Computed Fermi velocity, density of states near the Fermi level and lattice parameter a for a set of crystals with the Heusler structure that contain silver

The 7 crystals with the Heusler structure that contain silver below are listed with their Fermi velocity, density of states near the Fermi level and lattice parameter a, computed by vdW-DF-C09 in SIESTA 5.4.2. Mean atomic mass: computed from the formula, independent of the calculations.

| crystal | mean Fermi velocity (×10⁵ m/s) | mean atomic mass (u) | DOS within 0.2 eV of the Fermi level (states/eV per atom) | a (Å) |
|---|---|---|---|---|
| LiMg2Ag | 10.505 | 41 | 0.335 | 6.61 |
| MgAlAg2 | 13.530 | 67 | 0.205 | 6.47 |
| MgScAg2 | 5.143 | 71 | 0.680 | 6.66 |
| MgZnAg2 | 13.752 | 76 | 0.254 | 6.39 |
| MgCdAg2 | 13.931 | 88 | 0.260 | 6.61 |
| LaMgAg2 | 4.162 | 95 | 0.874 | 7.14 |
| LaInAg2 | 6.110 | 117 | 0.393 | 7.12 |

The table shows a broad positive relation between lattice parameter a and density of states near the Fermi level: a larger lattice parameter a usually accompanies a higher density of states near the Fermi level. Counter to this, MgAlAg2 combines a larger lattice parameter a than MgZnAg2 (6.47 Å against 6.39 Å) with a lower density of states near the Fermi level (0.205 states/eV per atom against 0.254 states/eV per atom). Of the crystals listed, LaMgAg2 has the largest lattice parameter a (7.14 Å) and MgZnAg2 the smallest (6.39 Å).